Calculations with N12-SX in VASP gave the electron affinity and ionisation energy shown below for 7 films that contain oxygen. Structures: relaxed in advance with HSE06, not with the method used for these values.

| crystal | crystal structure | film | electron affinity (eV) | ionisation energy (eV) |
|---|---|---|---|---|
| RbReO4(001) | I4_1/a | 13.0 Å | 2.70 | 8.7 |
| LaTaO4(110) | Cmc2_1 | 11.4 Å | 1.07 | 6.6 |
| AlCuO2(10-10) | P6_3/mmc | 7.4 Å | 2.35 | 5.1 |
| Sc6TeO12(11-20) | R-3 | 9.2 Å | 1.52 | 6.2 |
| MgVO3(110) | Cmcm | 9.3 Å | 2.15 | 5.5 |
| Mg4VO5(001) | I4/m | 6.4 Å | 1.25 | 2.6 |
| LaZnPO(100) | P4/nmm | 8.0 Å | 1.97 | 4.1 |

The ionisation energy does not follow the electron affinity in any clear way here. Of all entries, RbReO4(001) has the highest ionisation energy (8.7 eV). The lowest belongs to Mg4VO5(001) (2.6 eV).